### On the lattice parameter a and band gap of crystals of space group Pmc2_1

This section turns to 10 crystals of space group Pmc2_1, whose lattice parameter a and band gap were computed with HSE06 as implemented in VASP and are listed in the table that follows.

```
crystal	a (Å)	band gap (eV)
MgZnO2	3.273	3.815
MgZnTe2	4.440	2.520
Cs2Pb2I3Br3	4.733	3.417
AlCoNO	3.163	3.010
MgZnSe2	4.114	2.942
AlCdNO	3.222	1.946
ZnCdTe2	4.466	1.765
MgZnS2	3.922	3.861
ZnBeSe2	3.803	3.444
MgCdTe2	4.609	2.357
```

Of all the crystals listed, Cs2Pb2I3Br3 shows the largest lattice parameter a (4.733 Å), while the smallest lattice parameter a belongs to AlCoNO (3.163 Å). No clear relation between the lattice parameter a and the band gap emerges from these results. A close match in lattice parameter a does not guarantee a similar band gap: AlCoNO and AlCdNO, with 3.163 Å and 3.222 Å, have a band gap of 3.010 eV and 1.946 eV respectively.